Screening crystals of space group Cmm2 that contain oxygen by bulk modulus, lattice parameter b, lattice parameter c and transverse speed of sound

The bulk modulus, lattice parameter b, lattice parameter c and transverse speed of sound shown below for 8 crystals of space group Cmm2 that contain oxygen were calculated with PET-OMat-S, with every run done in UPET 0.3.1.

| crystal | bulk modulus (GPa) | b (Å) | c (Å) | transverse speed of sound (km/s) |
|---|---|---|---|---|
| TaIr2RuO8 | 243 | 6.6135 | 6.27 | 3.06 |
| IrRuW2O8 | 236 | 6.8633 | 5.85 | 3.15 |
| Zr2NbVO8 | 189 | 6.8711 | 6.37 | 3.88 |
| W2SiGeO8 | 224 | 6.4346 | 6.14 | 3.75 |
| TaNb2VO8 | 180 | 6.8804 | 6.21 | 3.52 |
| Hf2NbAlO8 | 198 | 6.7763 | 6.24 | 3.79 |
| TiIr2WO8 | 232 | 6.8382 | 5.88 | 3.27 |
| VIr2RuO8 | 232 | 6.4228 | 6.27 | 3.43 |

Sorting the table by transverse speed of sound shows the bulk modulus mostly decreasing as the transverse speed of sound increases. The rule does not hold for every pair. Although Hf2NbAlO8 has the higher transverse speed of sound (3.79 km/s, compared with 3.52 km/s for TaNb2VO8), its bulk modulus of 198 GPa is higher than the 180 GPa of TaNb2VO8.

A calculation of this type does not establish that a crystal can be made, and several of the crystals here exist only on paper.